The table gives the band gap and surface energy of 7 films with (010) faces, all of which I computed at the optB88-vdW level using CP2K.

```
crystal           crystal structure    film  band gap (eV)  surface energy (J/m²)
Nb2AsP(010)                    Imm2   5.1 Å            0.0                   2.58
YIrC2(010)                     Amm2  11.6 Å            0.0                   2.24
TiGe2(010)                     Fddd  10.7 Å            0.0                   1.27
TiWO4(010)                     Cmmm  13.7 Å            0.0                   1.08
Li2O(010)                      Pnma   6.2 Å            2.4                   0.98
Al4SbAs2P(010)                   Cm   4.1 Å            2.0                   0.68
Sc2GeTe2Se2(010)               Imm2   8.7 Å            0.7                   0.41
```

Of all entries, Nb2AsP(010) has the highest surface energy (2.58 J/m²) and Sc2GeTe2Se2(010) the lowest (0.41 J/m²). A higher surface energy mostly goes along with a smaller band gap in this set. An exception is found for Li2O(010) and Sc2GeTe2Se2(010): the surface energy of Li2O(010) is higher (0.98 J/m² against 0.41 J/m²), yet its band gap is larger (2.4 eV against 0.7 eV).